Entries: 13 tantalum-doped crystals. Columns: distance to the site's neighbours, change in volume per atom and maximum gap near the Fermi level, as calculated with r2SCAN in the unnamed code.

```
crystal    crystal structure                      defect  mean distance to neighbours (Å)  change in volume (%)  max. gap near the Fermi level (eV)
LiZrAlPd               F-43m  Ta-doped, cell of 32 atoms                           2.6848                  −0.7                                0.93
Ge                   diamond  Ta-doped, cell of 32 atoms                           2.5288                   1.2                                0.36
ZrSiC2                P6_3mc  Ta-doped, cell of 32 atoms                           2.0473                  −1.1                                0.73
SnO2                    Pa-3  Ta-doped, cell of 24 atoms                           2.0178                   1.3                                1.85
Ca2Sn3O8                C2/m  Ta-doped, cell of 26 atoms                           2.0134                   0.8                                3.05
KNbO3                   Amm2  Ta-doped, cell of 40 atoms                           2.0109                  −0.3                                2.49
Zr3HfO8                I-42m  Ta-doped, cell of 48 atoms                           1.9988                  −0.3                                4.02
Sr2ZnMoO6               I4/m  Ta-doped, cell of 40 atoms                           1.9767                   0.3                                2.38
SrTiO3      cubic perovskite  Ta-doped, cell of 40 atoms                           1.9658                   1.4                                2.44
CaWO4                 I4_1/a  Ta-doped, cell of 24 atoms                           1.8676                  −0.3                                4.29
CaMoO4                I4_1/a  Ta-doped, cell of 48 atoms                           1.8650                   0.0                                3.52
Na2MoO4               spinel  Ta-doped, cell of 28 atoms                           1.8556                   1.2                                4.45
ScVO4               I4_1/amd  Ta-doped, cell of 36 atoms                           1.8310                   1.9                                3.14
```

Crystals with a larger maximum gap near the Fermi level mostly have a smaller distance to the site's neighbours. Ta-doped Ca2Sn3O8 and Ta-doped Sr2ZnMoO6 run against this: Ta-doped Ca2Sn3O8 has the larger maximum gap near the Fermi level (3.05 eV against 2.38 eV), yet its distance to the site's neighbours is larger, 2.0134 Å against 1.9767 Å. The maximum gap near the Fermi level ranges from 0.36 eV for Ta-doped Ge to 4.45 eV for Ta-doped Na2MoO4. Averaged over the 10 crystals that contain oxygen, the maximum gap near the Fermi level is 3.16 eV, against 0.67 eV for the remaining ones.